# Maximum atomic spin moment and electron affinity in films with (100) faces, calculated values

Listed below are 7 films with (100) faces with their maximum atomic spin moment and electron affinity, all calculated in GPAW with PBE.

| crystal | crystal structure | film | max. spin moment of an atom (μB) | electron affinity (eV) |
|---|---|---|---|---|
| TiBrCl(100) | P4/nmm | 6.9 Å | 1.462 | 3.5 |
| VPO4(100) | I-4 | 7.9 Å | 1.774 | 6.3 |
| BaFe2P2O8(100) | P-1 | 12.1 Å | 3.546 | 4.4 |
| Mn2HgS3(100) | Imm2 | 8.1 Å | 4.214 | 4.5 |
| MgNiF4(100) | Cmmm | 13.2 Å | 1.722 | 6.4 |
| MnCdTe2(100) | Pmn2_1 | 9.2 Å | 4.219 | 4.1 |
| YCrO3(100) | Pnma | 11.2 Å | 2.631 | 3.5 |

Of the crystals listed, MnCdTe2(100) has the largest maximum atomic spin moment, at 4.219 μB, and TiBrCl(100) the smallest, at 1.462 μB. Sorting the table by electron affinity leaves the maximum atomic spin moment without a clear pattern.